Elastic constant C33 and Young's modulus of crystals that contain ruthenium

For 10 crystals that contain ruthenium, elastic constant C33 and Young's modulus were computed. The method was MACE-MPA-0, and the program was MACE 0.3.16. The table shows the results.

```
crystal             C33 (GPa)  Young's modulus (GPa)
CaRu2O6 (P-31m)            59                  78.12
ZnPdRuPb (P4mm)           120                  75.24
Ba2LaRuO6 (R-3)           163                  80.92
Co2PdRu2Si10 (R3m)        219                  66.98
TiTaRu2 (P4/mmm)          249                 162.17
Al2RuB6 (R-3m)            251                 137.33
Hf4Ru2BN (P-3m1)          300                 143.86
Co3IrRu (I4mm)            311                 321.21
NiRu5 (P-6m2)             514                 436.18
ZrRuMo4N6 (P3m1)          658                 358.89
```

The elastic constant C33 is highest for ZrRuMo4N6 (658 GPa) and lowest for CaRu2O6 (59 GPa). Sorted by elastic constant C33, the crystals show a mostly rising Young's modulus. A crystal with a higher elastic constant C33 usually has a higher Young's modulus. Co2PdRu2Si10 does not follow this. Its elastic constant C33 is higher than that of CaRu2O6, 219 GPa against 59 GPa. Yet its Young's modulus is lower: 66.98 GPa against 78.12 GPa. Whether all these crystals can be made is not shown by this kind of calculation. Some are known only on paper.